In this example we look at 10 magnesium-doped crystals. For each of them the table gives the distance to the site's neighbours, change in volume per atom and substitution energy, all calculated with PBEsol using VASP 6.6.1.

```
crystal      crystal structure                                                                defect  mean distance to neighbours (Å)  change in volume (%)  substitution energy (eV)
Ag2O                      Cmme   Mg-doped, +1.6% biaxial strain in the (110) plane, cell of 24 atoms                           1.8828                  -3.7                    -2.849
BaLiF3        cubic perovskite                                            Mg-doped, cell of 40 atoms                           1.9536                   2.1                     2.191
AlN                   P6_3/mmc                                            Mg-doped, cell of 32 atoms                           2.0637                   1.3                     2.516
Cu2ZnSnS4                  I-4                                            Mg-doped, cell of 32 atoms                           2.4266                   1.0                    -1.101
AlGa2In2P5                 R3m                                            Mg-doped, cell of 30 atoms                           2.4673                  -0.6                     0.129
Al2In2Sb3As               Pmm2                                            Mg-doped, cell of 32 atoms                           2.6984                  -0.5                    -0.016
AlIn2Sb3                  P3m1                                            Mg-doped, cell of 36 atoms                           2.7566                  -0.4                    -0.062
LiAl                  I4_1/amd  Mg-doped, −0.75% biaxial strain in the (001) plane, cell of 32 atoms                           2.7933                   1.2                     0.823
Ti4Nb3Al9               P4/mmm                                            Mg-doped, cell of 32 atoms                           2.8541                   0.9                     1.132
Ga4SiPb                    R3m                                            Mg-doped, cell of 24 atoms                           2.8916                  -1.4                    -0.288
```

As a rule of thumb for this table, a higher substitution energy mostly comes with a larger change in volume per atom, even if not every pair of crystals follows it. The comparison of Mg-doped AlGa2In2P5 with Mg-doped Cu2ZnSnS4 goes against the trend. Although Mg-doped AlGa2In2P5 has the higher substitution energy of the two, 0.129 eV rather than -1.101 eV, its change in volume per atom is smaller: -0.6 % against 1.0 %. Of all the crystals listed, Mg-doped AlN has the highest substitution energy (2.516 eV) and Mg-doped Ag2O the lowest (-2.849 eV). The defects considered are neutral, and each energy is given for atoms that are exchanged with the pure elements.